**Distance to the site's neighbours and maximum gap near the Fermi level of point defects in crystals that contain tellurium**

For each of 6 point defects in crystals that contain tellurium, the table shows the distance to the site's neighbours and maximum gap near the Fermi level. These figures were computed with r2SCAN, using GPAW.

| crystal | crystal structure | defect | mean distance to neighbours (Å) | max. gap near the Fermi level (eV) |
|---|---|---|---|---|
| CdTe | zinc blende | 25% Si | 2.5883 | 1.27 |
| Ga2Te5 | I4/m | 25% Zn | 2.6609 | 1.15 |
| ZnCdTe2 | P3m1 | 25% As | 2.5406 | 0.93 |
| Sb2Te3 | – | 16.7% P, sheet | 2.6483 | 0.81 |
| Cd4Te3Se | Amm2 | 25% Ga | 2.7347 | 0.41 |
| Ga3CuAs2Te2 | P-4m2 | Bi-doped, cell of 32 atoms | 2.6634 | 0.21 |

- Crystals with a larger distance to the site's neighbours tend to have a smaller maximum gap near the Fermi level.
- CdTe with 25% Si and ZnCdTe2 with 25% As go against this. Although CdTe with 25% Si has the larger distance to the site's neighbours of the two (2.5883 Å and 2.5406 Å), its maximum gap near the Fermi level of 1.27 eV is larger than the 0.93 eV of ZnCdTe2 with 25% As.
- The distance to the site's neighbours alone does not settle the maximum gap near the Fermi level. Ga2Te5 with 25% Zn and Bi-doped Ga3CuAs2Te2 are close in distance to the site's neighbours (2.6609 Å, 2.6634 Å) yet differ clearly in maximum gap near the Fermi level (1.15 eV, 0.21 eV).